# Point defects in crystals that contain silver: outward shift of the neighbours and defect formation energy

Listed here are 9 point defects in crystals that contain silver with their outward shift of the neighbours and defect formation energy. All values were calculated with PET-OMat-S in UPET.

\begin{tabular}{lrrrr}
\hline
crystal & crystal structure & defect & mean outward shift of neighbours (Å) & defect formation energy (eV) \\
\hline
Cu2AgPd & P4/mmm & Cu vacancy, cell of 31 atoms & -0.013 & 0.85 \\
AlAg & P3m1 & Ag vacancy (site 1 of 4), cell of 31 atoms & -0.017 & 0.77 \\
Ti6AgAu & Fm-3m & Ag-on-Ti antisite, cell of 32 atoms & 0.006 & 0.38 \\
In3Cu8Ag & R3m & Cu vacancy (site 2 of 4), cell of 35 atoms & -0.034 & 0.88 \\
In4CuAg & I422 & Cu vacancy, cell of 23 atoms & -0.068 & 0.19 \\
BaAgBi & P6\_3/mmc & Ba vacancy, cell of 23 atoms & -0.021 & 3.09 \\
K2AgBi & Cmcm & Bi vacancy, cell of 31 atoms & -0.092 & 1.88 \\
Na2AgBi3S6 & C2/m & Ag-on-Na antisite, cell of 24 atoms & -0.062 & 2.12 \\
AgSn2 & fluorite & Ag vacancy, cell of 23 atoms & -0.172 & 0.32 \\
\hline
\end{tabular}

For outward shift of the neighbours, the extremes are the Ag-on-Ti antisite in Ti6AgAu with 0.006 Å and the Ag vacancy in AgSn2 with -0.172 Å. In this set of crystals, the defect formation energy does not follow the outward shift of the neighbours in any clear way.